The table below lists the mean nearest-neighbour distance, work function, density of states near the Fermi level and surface energy of 12 films with (11-20) faces. All values were calculated with PBE in VASP.

```
crystal,crystal structure,film,mean nearest-neighbour distance (Å),work function (eV),DOS within 0.2 eV of the Fermi level (states/eV per atom),surface energy (J/m²)
InSb2P3(11-20),P-6m2,9.3 Å,2.5068,4.5,0.20,0.15
SrAu2(11-20),P6/mmm,4.8 Å,3.0123,4.4,0.27,0.70
ZrWN2(11-20),P-6m2,7.3 Å,2.0943,2.9,0.32,0.91
InAuSn(11-20),P3m1,7.5 Å,2.7843,4.2,0.36,0.42
LiCuSn2(11-20),P-3m1,6.4 Å,2.6603,4.2,0.43,0.66
InAg2(11-20),R-3m,6.3 Å,2.8786,4.2,0.44,0.52
CoNiSi4(11-20),R-3m,3.8 Å,2.2991,4.6,0.51,1.45
NiPdGe(11-20),P3m1,6.1 Å,2.3923,4.7,0.60,1.12
TaAl(11-20),WC type,4.4 Å,2.7227,3.9,0.72,1.92
CoAgAs2(11-20),P-3m1,5.7 Å,2.4256,4.8,0.81,0.84
FeCo(11-20),R-3m,7.6 Å,2.4232,4.1,1.23,2.35
FeSb(11-20),NiAs type,8.0 Å,2.5600,4.5,1.28,1.19
```

The surface energy ranges from 0.15 J/m² for InSb2P3(11-20) to 2.35 J/m² for FeCo(11-20). It can be seen that surface energy and density of states near the Fermi level mostly rise together: the crystals with a higher surface energy usually have a higher density of states near the Fermi level. The trend does not hold everywhere. Compared with InAg2(11-20), ZrWN2(11-20) has a higher surface energy (0.91 J/m² against 0.52 J/m²), but its density of states near the Fermi level is lower (0.32 states/eV per atom against 0.44 states/eV per atom).